### Table of crystals that contain iron with their computed formation energy, mean nearest-neighbour distance and net spin moment per atom

Each row is one of 7 crystals that contain iron, and the columns give the formation energy, mean nearest-neighbour distance and net spin moment per atom. The numbers are calculated, using PBE as implemented in VASP 6.6.1. It is worth remembering that some of these crystals exist only on paper, and calculations of this kind do not show which of them can be made.

```
crystal              formation energy (eV/atom)  mean nearest-neighbour distance (Å)  net moment per atom (μB)
MnFeNiPt (Pmm2)                          −0.148                                2.600                     0.000
MnFeCoPd (P4mm)                           0.040                                2.514                     2.080
Mn2Fe4CoPt (P4/mmm)                       0.043                                2.483                     2.193
FeCo9 (Amm2)                              0.018                                2.478                     1.687
MnFe3 (P2/m)                              0.053                                2.425                     1.837
LaTiFe2O6 (P3m1)                         −1.997                                2.099                     0.900
ScFeBi2O6 (Cm)                           −1.746                                2.000                     0.500
```

The formation energy spans from −1.997 eV/atom for LaTiFe2O6 up to 0.053 eV/atom for MnFe3. If you sort by net spin moment per atom, the formation energy tends to climb along with it. It is a tendency, not a strict rule. Not every pair fits. For LaTiFe2O6 the net spin moment per atom is 0.900 μB and for MnFeNiPt it is 0.000 μB, so LaTiFe2O6 is ahead there. Its formation energy, however, is lower: −1.997 eV/atom for LaTiFe2O6, −0.148 eV/atom for MnFeNiPt.